Below are the minimum optical phonon frequency, bulk modulus and Young's modulus of 9 crystals of space group P6_3/mmc. These were computed, not measured. We used MACE-MPA-0 as run in MACE. No calculation was needed for the mean atomic mass. The formula fixed it.

| crystal | min. optical phonon at Γ (cm⁻¹) | bulk modulus (GPa) | mean atomic mass (u) | Young's modulus (GPa) |
|---|---|---|---|---|
| Sn | 38.5 | 38.9 | 119 | 42.14 |
| CoCuSn | 29.2 | 123.6 | 80 | 100.74 |
| YN | 126.2 | 104.3 | 51 | 128.21 |
| ZrInNi2 | 82.2 | 135.7 | 81 | 153.45 |
| Ga2W | −57.5 | 133.6 | 108 | 86.17 |
| ScP | 116.8 | 88.3 | 38 | 72.46 |
| In2CuSn3 | 23.1 | 42.7 | 108 | 30.44 |
| InPb2N | 10.1 | 34.6 | 136 | 28.66 |
| LaLuO3 | 55.0 | 125.0 | 72 | 141.34 |

We saw a tendency in the table. Where the mean atomic mass was higher, the minimum optical phonon frequency was mostly lower. An exception appeared with Sn. Its mean atomic mass of 119 u exceeded the 108 u of Ga2W. Its minimum optical phonon frequency of 38.5 cm⁻¹ was nonetheless higher than that of Ga2W, which was −57.5 cm⁻¹. The minimum optical phonon frequency ranged from −57.5 cm⁻¹ for Ga2W to 126.2 cm⁻¹ for YN. A negative phonon frequency in the table was not a real negative value. It stood for an imaginary frequency. Imaginary frequencies indicated that the structure was unstable in this form.